Below are 6 films with (100) faces with their density of states near the Fermi level and net spin moment per atom, as calculated in VASP with r2SCAN. The structures used here come from an earlier relaxation with LDA.

| crystal | crystal structure | film | DOS within 0.2 eV of the Fermi level (states/eV per atom) | net moment per atom (μB) |
|---|---|---|---|---|
| Fe2Ni3(100) | C2/m | 10.6 Å | 0.811 | 1.6 |
| Mn3AsP2(100) | – | 8 Å, As at the surface | 0.437 | 1.2 |
| CoRh(100) | Pmmn | 6.5 Å | 0.836 | 1.5 |
| FeCoNi(100) | – | 12 Å, Co at the surface | 0.843 | 1.7 |
| Mn3P2Te(100) | – | 8 Å, Te at the surface | 0.461 | 1.2 |
| Fe2CoNi2Pt(100) | – | 12 Å, Pt at the surface | 0.670 | 1.5 |

Of all crystals in the table, FeCoNi(100) has the highest density of states near the Fermi level (0.843 states/eV per atom) and Mn3AsP2(100) the lowest density of states near the Fermi level (0.437 states/eV per atom). On the whole, the density of states near the Fermi level and the net spin moment per atom go up together: a higher density of states near the Fermi level tends to come with a larger net spin moment per atom. The trend breaks for CoRh(100) and Fe2Ni3(100). CoRh(100) has a density of states near the Fermi level of 0.836 states/eV per atom and Fe2Ni3(100) one of 0.811 states/eV per atom, yet the net spin moment per atom is 1.5 μB for CoRh(100) and 1.6 μB for Fe2Ni3(100), so smaller for CoRh(100). The mean density of states near the Fermi level is 0.783 states/eV per atom for the 3 crystals that contain cobalt and 0.570 states/eV per atom for all other crystals in the table.